For 10 crystals of space group C2, we calculated band gaps with rev-vdW-DF2, using VASP. The results are given in the following table. Structural relaxation had been done separately, with PBEsol, prior to the calculations reported here. The mean atomic mass requires no calculation of the crystal. It is obtained from the formula alone.

```json
[
  {"crystal": "V2MnCoO7", "mean atomic mass (u)": 29.80, "band gap (eV)": 0.0},
  {"crystal": "CdAu10Sn", "mean atomic mass (u)": 183.40, "band gap (eV)": 0.0},
  {"crystal": "TeSe5", "mean atomic mass (u)": 87.08, "band gap (eV)": 0.3},
  {"crystal": "K2Hg3Pb2S8", "mean atomic mass (u)": 90.06, "band gap (eV)": 0.8},
  {"crystal": "K2Hg3Ge2S8", "mean atomic mass (u)": 72.11, "band gap (eV)": 1.4},
  {"crystal": "MgGa2Te2Se2", "mean atomic mass (u)": 82.41, "band gap (eV)": 1.4},
  {"crystal": "Si2SnO6", "mean atomic mass (u)": 30.10, "band gap (eV)": 3.3},
  {"crystal": "TiSi2O6", "mean atomic mass (u)": 22.23, "band gap (eV)": 4.3},
  {"crystal": "Si2GeO6", "mean atomic mass (u)": 24.98, "band gap (eV)": 4.7},
  {"crystal": "ZrSi2O6", "mean atomic mass (u)": 27.04, "band gap (eV)": 5.1}
]
```

When the crystals are compared pairwise, the one with the higher mean atomic mass mostly has the smaller band gap. Not every pair follows the rule. For MgGa2Te2Se2 the mean atomic mass is 82.41 u and for V2MnCoO7 it is 29.80 u, yet the band gap of MgGa2Te2Se2 (1.4 eV) is larger than that of V2MnCoO7 (0.0 eV).